Band gaps of crystals that contain lutetium

Below are the band gaps of 12 crystals that contain lutetium. The values come from PBE calculations done in GPAW, not from measurement. Before these calculations, the structures had been relaxed with LDA. Unlike the other columns, the mean atomic mass is simply worked out from the formula.

| crystal | structure | mean atomic mass (u) | band gap (eV) |
|---|---|---|---|
| LuNi2B2C | I4/mmm | 54.33 | 0.000 |
| LuFeAsO | P4/nmm | 80.43 | 0.000 |
| LuCoTeSe | P3m1 | 110.12 | 0.000 |
| LuZn3As2P | P-6m2 | 78.85 | 0.772 |
| LuTaO4 | P-4m2 | 69.99 | 1.977 |
| LuTaO4 | I-4m2 | 69.99 | 2.631 |
| LuTaSi2O8 | I-4m2 | 45.01 | 3.645 |
| LuYTa2O8 | P2 | 62.81 | 4.030 |
| Lu2Si3O9 | P6_3/mcm | 41.30 | 4.620 |
| Li2LuCl5 | I4/m | 45.76 | 4.895 |
| LuAlO3 | R-3 | 49.99 | 4.972 |
| LaLuAl2O6 | R32 | 46.38 | 4.998 |

- As a rule, the band gap tends to be smaller where the mean atomic mass is higher.
- Compare LuAlO3 and LuTaSi2O8: LuAlO3 has a higher mean atomic mass, 49.99 u against 45.01 u, and still its band gap of 4.972 eV is larger than the 3.645 eV of LuTaSi2O8.
- Splitting the table helps here: 8 crystals contain oxygen, with a mean band gap of 3.359 eV, while the other crystals average 1.417 eV.